### Crystals with the wurtzite structure: minimum optical phonon frequency and lattice parameter a

I calculated the minimum optical phonon frequency and lattice parameter a of 10 crystals with the wurtzite structure with MACE-MPA-0+D3(BJ), using MACE 0.3.16, and the values are collected in the table below.

| crystal | min. optical phonon at Γ (cm⁻¹) | a (Å) |
|---|---|---|
| AlP | 103.6 | 3.843 |
| LiCl | 63.8 | 3.880 |
| AlSb | 51.8 | 4.342 |
| GaSb | 45.0 | 4.329 |
| CuI | 33.7 | 4.201 |
| MgTe | 31.5 | 4.536 |
| CuCl | 29.0 | 3.716 |
| LiI | 28.2 | 4.425 |
| AuI | 19.6 | 4.608 |
| AgI | 15.9 | 4.577 |

There is a loose tendency for crystals with a larger lattice parameter a to have a lower minimum optical phonon frequency. AlSb and CuCl don't fit the trend. Although AlSb has the larger lattice parameter a (4.342 Å versus 3.716 Å), its minimum optical phonon frequency is higher: 51.8 cm⁻¹ against 29.0 cm⁻¹. Split by whether they contain iodine, the crystals give mean lattice parameters a of 4.453 Å (those 4) and 4.108 Å (the rest). The lattice parameter a goes up with each heavier member of the group: CuI 4.201 Å, AgI 4.577 Å, AuI 4.608 Å. The spread in lattice parameter a is set by AuI, at 4.608 Å, and CuCl, at 3.716 Å.